### Calculated elastic constant C33 and elastic constant C11 of crystals that contain silver

Scope: 12 crystals that contain silver. Quantities: elastic constant C33 and elastic constant C11. Method: MACE-MPA-0, run in MACE.

| crystal | structure | C33 (GPa) | C11 (GPa) |
|---|---|---|---|
| AgAsS2 | R-3m | 84.63 | 116.70 |
| InAg5 | P-62m | 114.04 | 100.81 |
| Al2CuAg | P3m1 | 160.95 | 123.23 |
| Co2NiAg | P4/mmm | 226.78 | 217.16 |
| HfAg2WS6 | R3 | 68.37 | 45.35 |
| Li4InAg2Bi | R3m | 75.82 | 71.85 |
| Na2AgSn | P6_3/mmc | 42.96 | 49.50 |
| Ag3AsO3 | R3c | 122.24 | 58.20 |
| In3AgSb2Se2 | P-4m2 | 43.11 | 69.48 |
| Ag2SnPbO4 | P-6m2 | 123.45 | 70.24 |
| Cu2Ag3PdSn2 | R3m | 139.25 | 128.94 |
| Al3CoAg2 | P3m1 | 198.44 | 147.12 |

As a rule, the elastic constant C11 is higher for the crystals whose elastic constant C33 is higher. Compare Ag3AsO3 and Li4InAg2Bi. The elastic constant C33 is 122.24 GPa for Ag3AsO3 and 75.82 GPa for Li4InAg2Bi, and the elastic constant C11 is 58.20 GPa for Ag3AsO3 and 71.85 GPa for Li4InAg2Bi. The crystal with the higher elastic constant C33 thus has the lower elastic constant C11, against the tendency. The extremes of elastic constant C11 are 217.16 GPa for Co2NiAg and 45.35 GPa for HfAg2WS6.